The electron affinity, ionisation energy and minimum direct gap of 15 films that contain gallium are listed below. They were computed with the unnamed code, using r2SCAN. These calculations start from structures relaxed with PBEsol.

| crystal | crystal structure | film | electron affinity (eV) | ionisation energy (eV) | minimum direct gap (eV) |
|---|---|---|---|---|---|
| Ga3AlN4(010) | Cm | 6.3 Å | 3.630 | 6.1 | 2.495 |
| GaCuSe2(110) | I-42d | 5.9 Å | 4.708 | 5.5 | 1.078 |
| GaInSb2(11-20) | P3m1 | 8.9 Å | 3.813 | 5.0 | 1.433 |
| AlGaInAs3(110) | C222_1 | 11.0 Å | 4.220 | 4.7 | 0.482 |
| AlGaAg2As2I2(100) | C2 | 15.3 Å | 4.203 | 5.0 | 1.149 |
| Ga4InAs5(11-20) | R3m | 6.1 Å | 4.711 | 5.2 | 0.819 |
| AlGa2InO6(100) | – | 13 Å, Al at the surface | 4.205 | 6.9 | 2.649 |
| ZnGa2S4(101) | I-42m | 18.6 Å | 4.177 | 6.6 | 2.374 |
| Al3Ga2SbAs4(11-20) | R3m | 6.1 Å | 4.937 | 5.3 | 0.388 |
| GaN(10-10) | wurtzite | 8.3 Å | 3.870 | 5.9 | 2.012 |
| GaIn2As3(11-20) | P3m1 | 6.3 Å | 4.553 | 5.2 | 0.993 |
| AlGa2BAs4(11-20) | P3m1 | 3.8 Å | 3.880 | 5.5 | 1.721 |
| Ga3In2As5(100) | I-4m2 | 8.2 Å | 3.917 | 5.1 | 1.290 |
| GaAlAs2(11-20) | R3m | 6.0 Å | 4.936 | 5.4 | 0.655 |
| GaIn2Sb3(11-20) | P3m1 | 9.0 Å | 3.873 | 4.8 | 1.161 |

In most cases, a larger electron affinity goes with a smaller minimum direct gap. The tendency fails for AlGa2InO6(100) and GaInSb2(11-20). Of the two, AlGa2InO6(100) has the larger electron affinity, with 4.205 eV against 3.813 eV. But the minimum direct gap of AlGa2InO6(100) is larger: 2.649 eV against 1.433 eV. Among the crystals, 8 contain arsenic. Their mean electron affinity is 4.420 eV, against 4.039 eV for the rest. The electron affinity is almost equal for AlGaAg2As2I2(100) (4.203 eV) and ZnGa2S4(101) (4.177 eV). The minimum direct gap, however, is 1.149 eV for AlGaAg2As2I2(100) and 2.374 eV for ZnGa2S4(101). At the top of the range in electron affinity stands Al3Ga2SbAs4(11-20), with 4.937 eV. At the bottom stands Ga3AlN4(010), with 3.630 eV.